The table lists 10 crystals of space group R-3m that contain nitrogen together with their density of states near the Fermi level, lattice parameter a and Fermi velocity, as calculated with PBEsol in CP2K 2026.2.

```
crystal,DOS within 0.2 eV of the Fermi level (states/eV per atom),a (Å),mean Fermi velocity (×10⁵ m/s)
Nb2CN,0.32,3.141,7.371
ZrNbN2,0.36,3.174,8.529
ZrTiN2,0.38,3.109,6.901
TiNbN2,0.41,3.032,7.401
TiTaN2,0.41,3.035,8.391
ZrWN2,0.46,3.144,6.388
ZrVN2,0.48,3.100,4.508
TiWN2,0.51,2.981,6.409
ZrMoN2,0.54,3.185,4.806
Ba2N,0.63,3.997,2.882
```

Ba2N comes out on top for density of states near the Fermi level with 0.63 states/eV per atom, while Nb2CN sits at the bottom with 0.32 states/eV per atom. On the whole, the density of states near the Fermi level goes down as the Fermi velocity goes up, although some crystals may not fit the trend. Compare TiTaN2 with Nb2CN. The Fermi velocity is higher for TiTaN2 (8.391 ×10⁵ m/s against 7.371 ×10⁵ m/s), but the density of states near the Fermi level of TiTaN2 is higher (0.41 states/eV per atom against 0.32 states/eV per atom). For the 3 crystals that contain niobium, the density of states near the Fermi level comes to 0.36 states/eV per atom on average, against 0.49 states/eV per atom for the remaining ones.